## Results: density and volume per atom of crystals of two elements

For 11 crystals of two elements, we calculated the density and volume per atom with LDA in VASP, and the results are collected below. The mean atomic mass was worked out from the formula of each crystal, not from the calculations.

```
crystal,density (g/cm³),volume per atom (Å³),mean atomic mass (u)
Rh3Ir (Cu3Au type),15.5,13.4,125
NbTc (Cmmm),10.3,15.4,95
Tl2S (CdI2 type),8.9,27.3,147
AlRh (CsCl type),8.4,12.9,65
ZrCd (P4/nmm),8.3,20.5,102
PbS (P6_3mc),7.8,25.4,120
InSb (rock salt),7.3,26.8,118
La5Mg (P-62m),6.5,30.6,120
Fe2O3 (R-3c),6.5,8.2,32
Be3N2 (P6_3/mmc),2.8,6.6,11
NaB (rock salt),1.6,17.6,17
```

There is a general tendency here: where the volume per atom is larger, the mean atomic mass is usually higher as well. One exception is ZrCd against Rh3Ir: ZrCd has the larger volume per atom (20.5 Å³ against 13.4 Å³), yet its mean atomic mass is lower, at 102 u compared with 125 u.